The electron affinity, minimum direct gap and ionisation energy given below for 6 sheets that contain tin come from calculations with LDA in PySCF. Each structure was first relaxed with rVV10, and these calculations started from the result.

| crystal | form | electron affinity (eV) | minimum direct gap (eV) | ionisation energy (eV) |
|---|---|---|---|---|
| SnSb2Te4 | 2 layers | 3.90 | 0.3 | 4.2 |
| GeSnBi4S8 | 2 layers | 5.80 | 0.6 | 6.4 |
| PtSnSe4 | 4 layers | 5.06 | 0.7 | 5.3 |
| SnBiSbTe4 | single layer | 4.64 | 0.8 | 5.3 |
| SnS | 2 layers | 3.74 | 1.4 | 4.9 |
| GeSnI2Br2 | 3 layers | 4.76 | 1.8 | 6.4 |

On the whole, crystals with a higher ionisation energy also tend to have a larger electron affinity, although the trend is not without exceptions. A counterexample is SnS, whose ionisation energy (4.9 eV) is higher than that of SnSb2Te4 (4.2 eV) but whose electron affinity (3.74 eV) is smaller than the value for SnSb2Te4 (3.90 eV).